I used GPAW with r2SCAN to calculate the formation energies of 14 crystals that contain hafnium. The table collects the results. I did not calculate the mean atomic mass. It follows directly from the formula of each crystal. Calculations of this kind do not show whether all of these crystals can be made, and some of them exist only on paper.

| crystal | formation energy (eV/atom) | mean atomic mass (u) |
|---|---|---|
| HfTi2TaO8 (Pmmm) | -3.274 | 48.6 |
| MgHf2ZnO6 (R3) | -3.147 | 54.3 |
| HfNb3O8 (C2/m) | -2.957 | 48.8 |
| ZrHfSn2O8 (P-1) | -2.778 | 52.9 |
| Zr5HfN6 (P-6m2) | -1.905 | 59.9 |
| Zr3HfTi2N6 (Amm2) | -1.894 | 52.7 |
| Hf2NbN3 (Cmcm) | -1.645 | 82.0 |
| Zr3HfS8 (Cmmm) | -1.523 | 59.1 |
| ZrHfSe2S2 (C2) | -1.363 | 82.0 |
| ZrHfSe2S2 (P1) | -1.363 | 82.0 |
| HfAlIrRu (F-43m) | -1.043 | 124.7 |
| ZrHfSi4 (C2/m) | -0.613 | 63.7 |
| HfTiV2Mo8 (Pmm2) | 0.133 | 91.3 |
| HfSi2Ge2C (Cm) | 0.163 | 65.3 |

The formation energy ranges from -3.274 eV/atom for HfTi2TaO8 to 0.163 eV/atom for HfSi2Ge2C. Where the formation energy is higher, the mean atomic mass tends to be higher too. One deviation concerns ZrHfSi4 and Hf2NbN3: with -0.613 eV/atom against -1.645 eV/atom, ZrHfSi4 has the higher formation energy, yet its mean atomic mass, 63.7 u, is lower than the 82.0 u of Hf2NbN3. I split the table into the 4 crystals that contain oxygen and the others. The mean formation energy is -3.039 eV/atom for the first group and -1.105 eV/atom for the second.